# Crystals of space group P-3m1, computed minimum direct gaps

The table lists the minimum direct gaps of 7 crystals of space group P-3m1, calculated with B3LYP in PySCF. The crystal structures were relaxed beforehand with PBEsol. Mean atomic mass is taken from the formula, not from the calculations.

```
crystal   mean atomic mass (u)  minimum direct gap (eV)
CaZn2P2                     47                    2.273
LiSbS2                      48                    2.220
SiGe                        50                    1.921
SiGe3                       61                    1.457
CaZn2As2                    64                    1.524
ScAgSe2                     78                    2.220
GeSn2Te3                   115                    0.782
```

The largest minimum direct gap belongs to CaZn2P2, at 2.273 eV. The smallest minimum direct gap belongs to GeSn2Te3, at 0.782 eV. In most cases, the minimum direct gap is smaller where the mean atomic mass is higher. One case against the trend: for ScAgSe2 the mean atomic mass is 78 u and the minimum direct gap is 2.220 eV, for SiGe3 the mean atomic mass is 61 u and the minimum direct gap is 1.457 eV. The higher mean atomic mass here comes with the larger minimum direct gap. Mean minimum direct gap: 1.387 eV for the 3 crystals that contain germanium, 2.059 eV for the rest.